For 16 crystals that contain yttrium I calculated the formation energy and mean nearest-neighbour distance with r2SCAN in VASP 6.6.1. The results are in the table that follows.

| crystal | structure | formation energy (eV/atom) | mean nearest-neighbour distance (Å) |
|---|---|---|---|
| Y2MgO4 | I4/mmm | -3.46 | 2.03 |
| Y2Sc3N5 | Immm | -2.07 | 2.30 |
| YMg2 | P6_3/mmc | -0.12 | 3.16 |
| CaYCu3S4 | P-43m | -0.98 | 2.52 |
| BaY2FeO6 | R-3 | -2.80 | 2.09 |
| Y3InN4 | C2/c | -1.50 | 2.40 |
| KYNb2O6 | P4/mmm | -2.92 | 2.15 |
| Y3Al3NiPd2 | P-6 | -0.80 | 2.73 |
| YAl2N3 | P2_1/m | -1.45 | 2.02 |
| YScAl4 | Pmma | -0.56 | 2.85 |
| Na2YS2F | Cmmm | -2.23 | 2.49 |
| Y2Pd2Pb | P4/mbm | -0.92 | 2.87 |
| CsRbNaYCl6 | F-43m | -2.44 | 2.86 |
| YSc2In3N6 | C2/m | -1.02 | 2.28 |
| Y3Sc2AlN6 | Cm | -1.85 | 2.22 |
| Y3AlO6 | R3 | -3.68 | 2.03 |

I find the highest formation energy for YMg2, -0.12 eV/atom, and the lowest formation energy for Y3AlO6, -3.68 eV/atom. In general, a larger mean nearest-neighbour distance goes with a higher formation energy in this set, with some exceptions. I find that CsRbNaYCl6 and YSc2In3N6 break the tendency. CsRbNaYCl6 has the larger mean nearest-neighbour distance (2.86 Å to 2.28 Å), while its formation energy, -2.44 eV/atom, is lower than that of YSc2In3N6, -1.02 eV/atom. The mean nearest-neighbour distance of YAl2N3, 2.02 Å, is close to that of Y3AlO6, 2.03 Å. Their formation energies are not close: -1.45 eV/atom for YAl2N3 and -3.68 eV/atom for Y3AlO6.

Calculations of this kind cannot tell me whether every crystal here can be made, and some are known only on paper.